# Calculated elastic constant C12 and elastic constant C33 for crystals that contain sulfur

The table lists the elastic constant C12 and elastic constant C33 of 11 crystals that contain sulfur, calculated with SevenNet-l3i5 in SevenNet.

```
crystal     structure  C12 (GPa)  C33 (GPa)
LaTaS2O2         R-3m     112.70      244.6
HfGeS4         I4_1/a      72.31      128.7
HfSnS4        P-42_1m     284.84      125.7
TlBiSeS        P4/mmm      51.70      109.7
Zn5Te2Se2S        R3m      40.28       93.2
BeCd2Se2S       I-4m2      28.13       86.0
HgSnPb4S6       P-3m1      71.48       77.7
Na4CaCS         P-6m2      41.75       55.1
ZnIn2S4           I-4      28.51       49.4
NaLiS2       P6_3/mmc      32.85       44.8
Na3AsS4       P-42_1c       7.17       30.4
```

A higher elastic constant C12 mostly goes with a higher elastic constant C33 in this table. HgSnPb4S6 goes against this tendency. Its elastic constant C12 is higher than that of Zn5Te2Se2S (71.48 GPa against 40.28 GPa), yet its elastic constant C33, 77.7 GPa, is lower than the 93.2 GPa of Zn5Te2Se2S. For the elastic constant C12, the extremes are HfSnS4 at 284.84 GPa and Na3AsS4 at 7.17 GPa.